Here we report calculated density and mean nearest-neighbour distance for 11 crystals of space group C2/m. All values come from PBE calculations run in Quantum ESPRESSO.

```
crystal     density (g/cm³)  mean nearest-neighbour distance (Å)
CrCoB8                 4.41                                 1.79
In2Ge2O7               5.48                                 1.84
Ge2N2O                 5.90                                 1.86
Li3Co2SbO6             5.04                                 2.06
Hf3SnO8                8.52                                 2.09
Y3Sc4N7                5.01                                 2.28
MoP2                   5.94                                 2.40
Zr2GaSi3               5.43                                 2.59
Y2Cl3                  3.43                                 2.74
Ba3Cd2As4              5.65                                 2.92
Pb3TeSe2               7.92                                 3.12
```

Of all the entries, Pb3TeSe2 reaches the largest mean nearest-neighbour distance (3.12 Å), while CrCoB8 has the smallest mean nearest-neighbour distance (1.79 Å). The mean nearest-neighbour distance and the density vary largely independently of each other across the table.

Calculations with PBE usually give slightly larger volumes than measurements, so the densities come out slightly too low.